Exercise: density, volume per atom and minimum direct gap of crystals that contain sodium

Below are 9 crystals that contain sodium. Their density, volume per atom and minimum direct gap were computed at the vdW-DF2 level with SIESTA. One column is not a calculated result. The mean atomic mass follows from the formula of each crystal.

```
crystal,structure,density (g/cm³),mean atomic mass (u),volume per atom (Å³),minimum direct gap (eV)
NaCNO,R3m,1.88,16,14.347,4.357
NaCl,rock salt,2.10,29,23.121,4.975
NaH2IO2,Cmcm,3.41,31,14.941,2.130
NaNbO3,R3c,4.24,33,12.826,2.727
K5NaS3,P-62m,1.74,35,33.311,1.113
NaIO2F2,Cmcm,3.76,37,16.198,3.200
NaICl2O2,Cmcm,3.18,42,21.989,1.545
K5NaSe3,P-62m,2.28,51,36.920,0.876
K5NaTe3,P-62m,2.53,67,43.805,0.770
```

The minimum direct gap and the mean atomic mass are roughly opposed here. A larger minimum direct gap generally comes with a lower mean atomic mass. An example against the trend is NaIO2F2 compared with NaH2IO2. With 3.200 eV against 2.130 eV, NaIO2F2 has the larger minimum direct gap. Its mean atomic mass, however, is higher: 37 u against 31 u.